Summary of band gap and formation energy in crystals of space group Cm

This table covers 7 crystals of space group Cm. Their band gap and formation energy were calculated in VASP 6.6.1 at the r2SCAN level.

```json
[
  {"crystal": "Zr2HfSiO8", "band gap (eV)": 4.036, "formation energy (eV/atom)": -3.46},
  {"crystal": "Al2Ga2AsP3", "band gap (eV)": 1.731, "formation energy (eV/atom)": -0.61},
  {"crystal": "Al5GaSbAs3P2", "band gap (eV)": 1.225, "formation energy (eV/atom)": -0.53},
  {"crystal": "BeCd4Te3Se2", "band gap (eV)": 1.087, "formation energy (eV/atom)": -0.61},
  {"crystal": "Mg2ZnCd2Hg3Te8", "band gap (eV)": 0.864, "formation energy (eV/atom)": -0.54},
  {"crystal": "YGaIn2N4", "band gap (eV)": 0.804, "formation energy (eV/atom)": -0.59},
  {"crystal": "Si4Ge3Sn2C", "band gap (eV)": 0.000, "formation energy (eV/atom)": 0.29}
]
```

- Of all entries, Si4Ge3Sn2C has the highest formation energy, at 0.29 eV/atom, and Zr2HfSiO8 the lowest, at −3.46 eV/atom.
- Across the table, band gap and formation energy mostly move in opposite directions, a larger band gap usually meaning a lower formation energy.
- Compare Al5GaSbAs3P2 and YGaIn2N4: Al5GaSbAs3P2 has the larger band gap, 1.225 eV against 0.804 eV, yet its formation energy of −0.53 eV/atom is higher than the −0.59 eV/atom found for YGaIn2N4.